# Computed defect formation energy, outward shift of the neighbours and maximum shift of a host atom across germanium vacancies in crystals that contain germanium

This table contains 17 germanium vacancies in crystals that contain germanium and their defect formation energy, outward shift of the neighbours and maximum shift of a host atom, each calculated with PET-OMat-S in UPET.

| crystal | crystal structure | defect | defect formation energy (eV) | mean outward shift of neighbours (Å) | max. shift of a host atom (Å) |
|---|---|---|---|---|---|
| Si5Ge3Sn4 | Cm | Ge vacancy (next to 3 Si and 1 Sn), cell of 35 atoms | 1.74 | −0.666 | 2.414 |
| Ge3Sn | P3m1 | Ge vacancy (site 2 of 9), cell of 35 atoms | 2.12 | −0.347 | 0.468 |
| SiGe | zinc blende | Ge vacancy, cell of 31 atoms | 3.48 | −0.334 | 0.334 |
| SiGe13 | R3m | Ge vacancy (site 10 of 13), cell of 41 atoms | 2.36 | −0.307 | 0.410 |
| Si3Ge2 | Imm2 | Ge vacancy (next to 4 Ge), cell of 29 atoms | 2.66 | −0.284 | 0.406 |
| Ge | R-3m | Ge vacancy, +1.6% biaxial strain in the (111) plane, cell of 31 atoms | 2.57 | −0.265 | 0.367 |
| SiGe2 | P3m1 | Ge vacancy (site 7 of 8), cell of 47 atoms | 2.55 | −0.195 | 0.206 |
| Si4Ge3Sn | P3m1 | Ge vacancy (site 2 of 3), cell of 31 atoms | 2.57 | −0.163 | 0.225 |
| SiGe11 | P3m1 | Ge vacancy (site 5 of 11), cell of 47 atoms | 2.44 | −0.147 | 0.258 |
| HfFeGe | P-62m | Ge vacancy (next to 6 Fe and 3 Hf), cell of 26 atoms | 2.62 | −0.129 | 0.432 |
| K3AuGe4 | Pmmn | Ge vacancy (site 2 of 2), cell of 31 atoms | 1.34 | −0.076 | 0.420 |
| Ru4Si3Ge | R3 | Ge vacancy, cell of 31 atoms | 2.23 | −0.066 | 0.129 |
| Ti4Si3Ge | Fmmm | Ge vacancy, cell of 31 atoms | 1.79 | −0.048 | 0.083 |
| WSiGe | Fmm2 | Ge vacancy (next to 2 Ge, 3 Si and 5 W), cell of 26 atoms | 1.40 | −0.015 | 0.144 |
| ScFeGe | P-62m | Ge vacancy (next to 3 Fe and 6 Sc), cell of 26 atoms | 3.12 | −0.001 | 0.146 |
| CdGeAsN | P3m1 | Ge vacancy, cell of 35 atoms | 3.76 | 0.466 | 0.466 |
| ZnCdGeSnO6 | R3 | Ge vacancy, cell of 39 atoms | 9.07 | 0.552 | 0.946 |

At 9.07 eV, the defect formation energy of the Ge vacancy in ZnCdGeSnO6 is the highest in the set. That of the Ge vacancy in K3AuGe4, 1.34 eV, is the lowest. The outward shift of the neighbours varies without clear dependence on the defect formation energy in this table.